Using SevenNet-l3i5 in SevenNet, we calculated the mean nearest-neighbour distance and density of 9 crystals of space group C2/m, which the table below summarizes. The column of mean atomic mass is determined by the formula, not by the calculations.

```
crystal     mean atomic mass (u)  mean nearest-neighbour distance (Å)  density (g/cm³)
BiAs                      141.95                                 2.73             7.79
HfW3Mo2N6                  83.83                                 2.17            13.21
LaY5Ta2O14                 53.15                                 2.11             6.42
NaNiO2                     28.42                                 2.03             4.61
Hf4SiGeN8                  66.20                                 2.02             9.15
Al5GaN6                    24.06                                 2.01             4.64
Na7LiO8                    18.49                                 1.98             2.49
Li7InO4                    18.95                                 1.88             2.37
Pb2SO5                     65.81                                 1.81             6.61
```

A larger mean nearest-neighbour distance is, in most cases, accompanied by a higher mean atomic mass. Compared with Pb2SO5, Al5GaN6 has a larger mean nearest-neighbour distance (2.01 Å against 1.81 Å) but a lower mean atomic mass (24.06 u against 65.81 u), contrary to the trend. The mean nearest-neighbour distance spans from 1.81 Å for Pb2SO5 to 2.73 Å for BiAs.